**Calculated density of states near the Fermi level, work function and mean nearest-neighbour distance of films that contain niobium**

The following table gives calculated values for 16 films that contain niobium: the density of states near the Fermi level, work function and mean nearest-neighbour distance, obtained with PBEsol in the unnamed code.

| crystal | crystal structure | film | DOS within 0.2 eV of the Fermi level (states/eV per atom) | work function (eV) | mean nearest-neighbour distance (Å) |
|---|---|---|---|---|---|
| HfNb2(11-20) | P-3m1 | 7.1 Å | 1.5 | 4.6 | 2.7938 |
| TaNb4Mo5(110) | P4/mmm | 4.5 Å | 1.4 | 4.5 | 2.6202 |
| Nb8In(110) | I4/mmm | 20.8 Å | 1.1 | 4.7 | 2.7891 |
| Nb8Ru(101) | – | 9 Å, Nb at the surface | 1.0 | 3.8 | 2.6406 |
| TaNbRu2(110) | P4/mmm | 8.6 Å | 0.9 | 4.7 | 2.6264 |
| Nb2Mo3(001) | C2/m | 13.7 Å | 0.8 | 3.8 | 2.6487 |
| NbAlMo(11-20) | P3m1 | 11.3 Å | 0.8 | 4.5 | 2.6512 |
| ZrTaNb2N4(11-20) | P3m1 | 6.0 Å | 0.6 | 3.9 | 2.0695 |
| NbGe2(11-20) | P6_222 | 8.2 Å | 0.5 | 4.3 | 2.6210 |
| Nb3W3Se2O10(100) | – | 10 Å, Se at the surface | 0.5 | 4.5 | 2.0515 |
| NbWO4(100) | Cmmm | 14.0 Å | 0.5 | 4.8 | 1.9613 |
| NbSiAs(100) | – | 10 Å, As at the surface | 0.4 | 4.5 | 2.5645 |
| Nb5CN4(110) | I4/m | 14.8 Å | 0.4 | 3.3 | 2.1047 |
| NbC(110) | rock salt | 11.0 Å | 0.4 | 3.9 | 2.1718 |
| TiTa2Nb2N5(100) | C2/m | 3.5 Å | 0.4 | 3.5 | 2.0351 |
| HfTaNbC3(010) | Imm2 | 6.7 Å | 0.3 | 3.4 | 2.1764 |

There is a general trend in the table. When the mean nearest-neighbour distance is larger, the density of states near the Fermi level is in most cases higher as well. The trend does not hold for HfTaNbC3(010) and NbWO4(100). Although HfTaNbC3(010) has the larger mean nearest-neighbour distance, 2.1764 Å compared with 1.9613 Å, its density of states near the Fermi level of 0.3 states/eV per atom is lower than that of NbWO4(100), 0.5 states/eV per atom. Another case is NbAlMo(11-20) against TaNb4Mo5(110). With 2.6512 Å, NbAlMo(11-20) has a larger mean nearest-neighbour distance than TaNb4Mo5(110), which has 2.6202 Å. Even so, the density of states near the Fermi level of NbAlMo(11-20), 0.8 states/eV per atom, is lower than that of TaNb4Mo5(110), 1.4 states/eV per atom. A mean density of states near the Fermi level of 0.4 states/eV per atom is found for the 3 crystals that contain carbon, against 0.8 states/eV per atom for the remaining ones.